Computed density of states near the Fermi level, net spin moment per atom, mean nearest-neighbour distance and work function for a set of films that contain palladium

For 13 films that contain palladium, the density of states near the Fermi level, net spin moment per atom, mean nearest-neighbour distance and work function were calculated with PBEsol, using VASP 6.6.1. The results are given in the table below.

| crystal | crystal structure | film | DOS within 0.2 eV of the Fermi level (states/eV per atom) | net moment per atom (μB) | mean nearest-neighbour distance (Å) | work function (eV) |
|---|---|---|---|---|---|---|
| NiPdPt3(100) | – | 8 Å, Ni at the surface | 1.8 | 0.271 | 2.58 | 5.247 |
| FePd3(111) | Cu3Au type | 8.8 Å | 0.9 | 1.053 | 2.60 | 5.107 |
| PdPt3Ru(100) | – | 8 Å, Ru at the surface | 1.5 | 0.262 | 2.62 | 5.095 |
| CoPd3Pt2(101) | – | 14 Å, Co at the surface | 1.5 | 0.565 | 2.64 | 5.051 |
| CoNiPd(110) | I4mm | 7.3 Å | 1.2 | 1.001 | 2.40 | 4.957 |
| FeNi2Pd(100) | I4/mmm | 3.6 Å | 1.2 | 1.198 | 2.43 | 4.871 |
| FePdRh2(110) | – | 8 Å, Fe at the surface | 1.4 | 1.092 | 2.57 | 4.867 |
| FeNi4Pd2(100) | C2/m | 4.2 Å | 1.6 | 0.959 | 2.44 | 4.823 |
| CoPd(100) | Pmmn | 7.9 Å | 1.1 | 1.133 | 2.43 | 4.600 |
| Co2Pd(100) | Immm | 3.9 Å | 1.2 | 1.406 | 2.38 | 4.587 |
| Co3Pd(100) | Imm2 | 6.4 Å | 1.3 | 1.465 | 2.39 | 4.585 |
| MnPdGe(10-10) | P-62m | 10.2 Å | 0.5 | 1.184 | 2.53 | 4.561 |
| Co3CuPd2(100) | – | 8 Å, Cu at the surface | 1.1 | 1.021 | 2.41 | 4.516 |

Of the crystals in the table, Co3Pd(100) has the largest net spin moment per atom, at 1.465 μB, and PdPt3Ru(100) has the smallest, at 0.262 μB. In most cases, a larger mean nearest-neighbour distance goes together with a smaller net spin moment per atom. Comparing MnPdGe(10-10) with CoNiPd(110) shows an exception. The mean nearest-neighbour distance of MnPdGe(10-10) is larger (2.53 Å against 2.40 Å), while its net spin moment per atom is larger (1.184 μB against 1.001 μB). In the comparison of FePd3(111) with FeNi4Pd2(100), the tendency is broken as well. The mean nearest-neighbour distance is 2.60 Å for FePd3(111) and 2.44 Å for FeNi4Pd2(100), so FePd3(111) has the larger mean nearest-neighbour distance. The net spin moment per atom of FePd3(111) is still larger, with 1.053 μB against 0.959 μB. The mean net spin moment per atom is 0.366 μB for the 3 crystals that contain platinum, and 1.151 μB for all the others. The mean nearest-neighbour distance of NiPdPt3(100) (2.58 Å) is close to that of FePdRh2(110) (2.57 Å), but the net spin moment per atom is clearly different, at 0.271 μB against 1.092 μB.